**A table of formation energy and mean nearest-neighbour distance for crystals with the fluorite structure**

Here we summarize SevenNet-l3i5 calculations in SevenNet 0.13.0 of the formation energy and mean nearest-neighbour distance for 15 crystals with the fluorite structure. The mean atomic mass is included for reference and follows from the formula, not from any calculation.

| crystal | formation energy (eV/atom) | mean nearest-neighbour distance (Å) | mean atomic mass (u) |
|---|---|---|---|
| HfS2 | -1.305 | 2.70 | 80.87 |
| SiO2 | -1.532 | 1.98 | 20.03 |
| SnO2 | -1.395 | 2.23 | 50.24 |
| GeO2 | -1.001 | 2.10 | 34.88 |
| AlMo2 | 0.649 | 2.62 | 72.96 |
| CaCl2 | -2.388 | 2.92 | 36.99 |
| HfCl2 | -0.752 | 2.72 | 83.13 |
| CO2 | 2.065 | 1.93 | 14.67 |
| NiW2 | 0.680 | 2.50 | 142.12 |
| SbO2 | -0.988 | 2.29 | 51.25 |
| RuMo2 | 0.736 | 2.62 | 97.66 |
| ZrH2 | -0.534 | 2.09 | 31.08 |
| TiO2 | -2.757 | 2.10 | 26.62 |
| CaF2 | -3.971 | 2.39 | 26.02 |
| SrF2 | -3.987 | 2.54 | 41.87 |

Of all the crystals listed, CaCl2 has the largest mean nearest-neighbour distance (2.92 Å) and CO2 the smallest (1.93 Å). On the whole, a higher mean atomic mass goes with a larger mean nearest-neighbour distance, but not in every case.

One exception is NiW2, with a mean atomic mass of 142.12 u and a mean nearest-neighbour distance of 2.50 Å, compared with CaCl2, with a mean atomic mass of 36.99 u and a mean nearest-neighbour distance of 2.92 Å. Its mean atomic mass is higher, but its mean nearest-neighbour distance is smaller. Along CO2 1.93 Å, SiO2 1.98 Å, GeO2 2.10 Å, SnO2 2.23 Å, where one element moves down its group and the rest stays the same, the mean nearest-neighbour distance goes up at every step.